The formation energy, band gap and mean nearest-neighbour distance given here for 8 crystals that contain lithium are results of PBE calculations carried out with CP2K.

| crystal | structure | formation energy (eV/atom) | band gap (eV) | mean nearest-neighbour distance (Å) |
|---|---|---|---|---|
| RbLi6BiO6 | R-3m | -1.67 | 1.34 | 2.0909 |
| Na2Li2TeO | R-3m | -0.88 | 0.23 | 2.4935 |
| LiZnSb | P4/nmm | -0.32 | 0.00 | 2.8187 |
| Li3Sc | Cu3Au type | 0.26 | 0.00 | 3.1313 |
| LiCo6P4 | P-6m2 | -0.57 | 0.00 | 2.2628 |
| Li3Al2Sb2 | C2/m | -0.10 | 0.00 | 2.7248 |
| LiPb | CsCl type | -0.27 | 0.00 | 3.1265 |
| Li4Pt | Im-3m | -0.20 | 0.00 | 2.5206 |

The mean nearest-neighbour distance mostly increases along with the formation energy. This does not hold for Li3Al2Sb2 and LiPb. The formation energy of Li3Al2Sb2 is higher, -0.10 eV/atom against -0.27 eV/atom, while its mean nearest-neighbour distance is smaller, 2.7248 Å against 3.1265 Å.

Li4Pt and LiZnSb also run counter to the tendency, since for Li4Pt a higher formation energy (-0.20 eV/atom vs. -0.32 eV/atom for LiZnSb) is accompanied by a smaller mean nearest-neighbour distance (2.5206 Å vs. 2.8187 Å for LiZnSb). A mean nearest-neighbour distance of 3.1313 Å is calculated for Li3Sc, the largest value in the table. The smallest, 2.0909 Å, belongs to RbLi6BiO6.